Each row holds one of 17 crystals of space group P4/mmm. The columns give the volume per atom and formation energy, calculated with PET-OMAD-S in UPET.

| crystal | volume per atom (Å³) | formation energy (eV/atom) |
|---|---|---|
| Ca6SbPCl6 | 27.21 | -1.9783 |
| ZrHf3N4 | 11.47 | -1.9473 |
| Sc5GaN6 | 10.90 | -1.7547 |
| Cs2PtCl4 | 35.75 | -1.4156 |
| Ca2CdCuS4 | 19.89 | -1.1401 |
| HfTiC2 | 11.18 | -0.9049 |
| ZrHfSi2 | 18.77 | -0.6780 |
| IrRuSi2 | 12.71 | -0.5546 |
| Sr6SeCN2 | 24.52 | -0.4237 |
| CaHfAu2Sn4 | 21.60 | -0.4064 |
| LaAu3 | 21.84 | -0.3971 |
| In2Pt8As | 16.09 | -0.3409 |
| CaHfAg2Sn4 | 21.75 | -0.3082 |
| TiTaW2Mo4 | 15.60 | -0.1323 |
| HfTaMo2 | 17.01 | -0.0687 |
| MoSiN2 | 9.56 | -0.0236 |
| TaCu | 14.50 | 0.0873 |

The largest value of the volume per atom is 35.75 Å³, for Cs2PtCl4. The smallest is 9.56 Å³, for MoSiN2. In this table, the formation energy does not follow the volume per atom in any clear way.